Listed here are 8 crystals of space group C2/m together with their maximum atomic spin moment, formation energy and mean nearest-neighbour distance. The calculations used r2SCAN+rVV10 as implemented in the unnamed plane-wave code.

| crystal | max. spin moment of an atom (μB) | formation energy (eV/atom) | mean nearest-neighbour distance (Å) |
|---|---|---|---|
| Co2As2O7 | 2.672 | -1.3105 | 1.76 |
| Sr4MnCuO6 | 2.868 | -2.5576 | 2.11 |
| MnRu5Sn6 | 3.743 | -0.1076 | 2.67 |
| CoRu5Sn6 | 1.903 | -0.0504 | 2.65 |
| FeRu5Sn6 | 2.983 | -0.0695 | 2.66 |
| MnAl2FeF10 | 4.142 | -3.3501 | 1.82 |
| TaCo5 | 1.762 | -0.0012 | 2.44 |
| V2Mn2O7 | 3.942 | -2.4588 | 1.79 |

- Crystals with a higher formation energy mostly have a smaller maximum atomic spin moment.
- MnRu5Sn6 and Sr4MnCuO6 go against this: MnRu5Sn6 has the higher formation energy of the two (-0.1076 eV/atom against -2.5576 eV/atom), yet its maximum atomic spin moment is larger, 3.743 μB against 2.868 μB.
- The mean maximum atomic spin moment is 2.112 μB among the 3 crystals that contain cobalt and 3.536 μB among the others.